# Crystals that contain barium: calculated density, band gap and formation energy

Here we compare 9 crystals that contain barium in terms of their density, band gap and formation energy. The values were computed with PBE, using VASP. The mean atomic mass is included for reference. It comes from the formula, not from the calculations.

| crystal | density (g/cm³) | mean atomic mass (u) | band gap (eV) | formation energy (eV/atom) |
|---|---|---|---|---|
| BaSr2Ta3O9 (P4/mmm) | 8.11 | 66.63 | 0.0 | −2.8672 |
| BaCaHf2O6 (Fm-3m) | 7.30 | 63.04 | 3.6 | −3.3135 |
| Ba3PbO (Pm-3m) | 6.16 | 127.04 | 0.0 | −1.3559 |
| BaSrCuTeO2 (P4mm) | 5.78 | 74.68 | 0.0 | −1.7130 |
| BaCaSb4 (Pm) | 5.61 | 110.74 | 0.0 | −0.6554 |
| BaNb2Bi2O11 (R-3m) | 5.28 | 57.32 | 0.7 | −1.7618 |
| BaSr2Ti3O9 (P3m1) | 5.22 | 40.01 | 2.3 | −3.1349 |
| BaSrV2S6 (P-6m2) | 3.95 | 51.92 | 0.0 | −1.3128 |
| Ba2H3NO6 (P-62m) | 3.87 | 32.31 | 2.8 | −1.5502 |

The density spans a range from 3.87 g/cm³ for Ba2H3NO6 to 8.11 g/cm³ for BaSr2Ta3O9. The mean atomic mass and the density broadly go together: where the mean atomic mass is higher, the density is usually higher as well. Compare BaCaSb4 with BaCaHf2O6. Although BaCaSb4 has the higher mean atomic mass (110.74 u versus 63.04 u), its density of 5.61 g/cm³ is lower than that of BaCaHf2O6, which is 7.30 g/cm³. The volume per atom explains the result. It is 32.8 Å³ for BaCaSb4 and 14.3 Å³ for BaCaHf2O6, and this difference more than makes up for the heavier atoms of BaCaSb4, so BaCaSb4 has the lower density.